Point defects in crystals that contain tellurium: maximum gap near the Fermi level, change in volume per atom and distance to the site's neighbours

The maximum gap near the Fermi level, change in volume per atom and distance to the site's neighbours given here for 15 point defects in crystals that contain tellurium are computed values. They come from PBEsol calculations carried out with Quantum ESPRESSO 7.5.

```
crystal	crystal structure	defect	max. gap near the Fermi level (eV)	change in volume (%)	mean distance to neighbours (Å)
Li2ZrTeO6	R3	Hg-doped, cell of 40 atoms	2.390	4.192	2.15
K9Te3H2F	P-3m1	Cl-doped, cell of 30 atoms	1.969	3.007	3.59
MgZn2Te3	P3m1	8.33% P	1.346	-3.184	2.37
Ca4Te3Se	Pm-3m	Y-doped, cell of 32 atoms	1.257	-1.010	3.02
KAlTe2	I4/mcm	Ge-doped, −2% biaxial strain in the (001) plane, cell of 32 atoms	0.780	0.341	2.75
LaTeCl	Pnma	12.5% Br	0.754	-0.927	3.53
Zn2TeS	P3m1	I-doped, cell of 32 atoms	0.463	1.086	2.79
PbTe	rock salt	I-doped, cell of 32 atoms	0.455	0.858	3.34
Cd4TeS3	P-43m	P-doped, cell of 32 atoms	0.436	-0.141	2.50
Cd3Te2Se	I-4m2	11.1% Cl	0.422	0.705	2.82
Pb2TeS	R-3m	Se-doped, cell of 28 atoms	0.389	0.723	3.05
Cd5Te4Se	R3m	Mn-doped, cell of 30 atoms	0.386	-1.015	2.62
Zn3HgTe4	Amm2	6.25% Sb	0.357	-0.427	2.63
In2CuAgTe4	I-4	Ti-doped, cell of 32 atoms	0.271	-0.867	2.67
Cd2TeSe	P3m1	Sb-doped, cell of 36 atoms	0.213	0.815	2.73
```

Knowing the distance to the site's neighbours of a crystal in this table does not help predict its change in volume per atom. The distance to the site's neighbours of Cl-doped K9Te3H2F is the largest in this set, at 3.59 Å. At the other end, Hg-doped Li2ZrTeO6 has a distance to the site's neighbours of 2.15 Å.